### Crystals that contain chlorine compared by static permittivity, band gap, shear modulus and mean nearest-neighbour distance

Listed below are 12 crystals that contain chlorine, each with its static permittivity, band gap, shear modulus and mean nearest-neighbour distance, all calculated with PBE as implemented in Quantum ESPRESSO. Band gaps calculated with PBE are usually smaller than measured ones.

<table>
<tr><th>crystal</th><th>structure</th><th>static relative permittivity</th><th>band gap (eV)</th><th>shear modulus (GPa)</th><th>mean nearest-neighbour distance (Å)</th></tr>
<tr><td>AlCl3</td><td>R-3c</td><td>13.2</td><td>3.15</td><td>30.8</td><td>2.36</td></tr>
<tr><td>BaSrCl2F2</td><td>Imma</td><td>11.9</td><td>5.68</td><td>18.2</td><td>2.77</td></tr>
<tr><td>Na4H3Cl</td><td>Pm-3m</td><td>48.3</td><td>3.35</td><td>16.4</td><td>2.61</td></tr>
<tr><td>Na2BrCl</td><td>P4/mmm</td><td>7.9</td><td>4.44</td><td>12.5</td><td>2.94</td></tr>
<tr><td>Na2HCl</td><td>R-3m</td><td>10.4</td><td>3.96</td><td>12.0</td><td>2.63</td></tr>
<tr><td>CsSrCl3</td><td>Cmcm</td><td>6.7</td><td>5.24</td><td>7.5</td><td>3.02</td></tr>
<tr><td>CsRbSr2Cl6</td><td>Amm2</td><td>6.8</td><td>5.20</td><td>7.5</td><td>3.00</td></tr>
<tr><td>RbSrCl3</td><td>Cmcm</td><td>7.1</td><td>5.16</td><td>7.4</td><td>2.98</td></tr>
<tr><td>CsNaCl2</td><td>R-3m</td><td>7.6</td><td>4.60</td><td>7.4</td><td>3.09</td></tr>
<tr><td>Rb3BrCl2</td><td>P-6m2</td><td>5.8</td><td>4.23</td><td>6.3</td><td>3.39</td></tr>
<tr><td>Cs3BrCl2</td><td>P-6m2</td><td>6.4</td><td>4.37</td><td>5.0</td><td>3.57</td></tr>
<tr><td>TlCl</td><td>zinc blende</td><td>6.8</td><td>3.25</td><td>0.5</td><td>3.12</td></tr>
</table>

Crystals with a higher shear modulus tend, on the whole, to have a smaller mean nearest-neighbour distance. One departure concerns CsSrCl3 and RbSrCl3. With a shear modulus of 7.5 GPa, CsSrCl3 exceeds RbSrCl3 (7.4 GPa), while its mean nearest-neighbour distance, at 3.02 Å, is larger than that of RbSrCl3, at 2.98 Å. Of the crystals listed, AlCl3 has the highest shear modulus, at 30.8 GPa, and TlCl the lowest shear modulus, at 0.5 GPa.